## Table of band gaps for crystals that contain aluminium

Calculations with RPBE, carried out in ABINIT, yielded the band gaps of the 13 crystals that contain aluminium shown in the table. Before the present calculations, all structures had been relaxed using PBEsol. No calculation is involved in the mean atomic mass, which is given by the formula of each crystal.

| crystal | mean atomic mass (u) | band gap (eV) |
|---|---|---|
| Al4Sb3As (Cm) | 68.52 | 0.902 |
| Al3SbAs2 (P3m1) | 58.76 | 0.749 |
| Ti3Al11W2 (P4mm) | 50.51 | 0.000 |
| Ti3Ta2Al11 (P4mm) | 50.14 | 0.000 |
| InAlN2 (R3m) | 42.45 | 0.971 |
| AlGaIn2O6 (R3) | 42.23 | 2.359 |
| AlInO3 (R3c) | 37.96 | 2.627 |
| Al3InN4 (P3m1) | 31.47 | 1.555 |
| RbAlF4 (P4/mbm) | 31.41 | 7.603 |
| ScAlN2 (R3m) | 24.99 | 3.117 |
| KAlF4 (P4/mbm) | 23.68 | 7.590 |
| Al2O3 (R-3) | 20.39 | 6.073 |
| Al2O3 (Cmc2_1) | 20.39 | 4.479 |

Although the mean atomic mass is almost equal for Al3InN4 (31.47 u) and RbAlF4 (31.41 u), the band gap differs markedly, being 1.555 eV and 7.603 eV respectively. Crystals with a higher mean atomic mass tend to have a smaller band gap. One departure is seen for RbAlF4, whose mean atomic mass of 31.41 u is higher than the 20.39 u of Al2O3 (Cmc2_1), while its band gap of 7.603 eV is larger than the 4.479 eV of Al2O3 (Cmc2_1).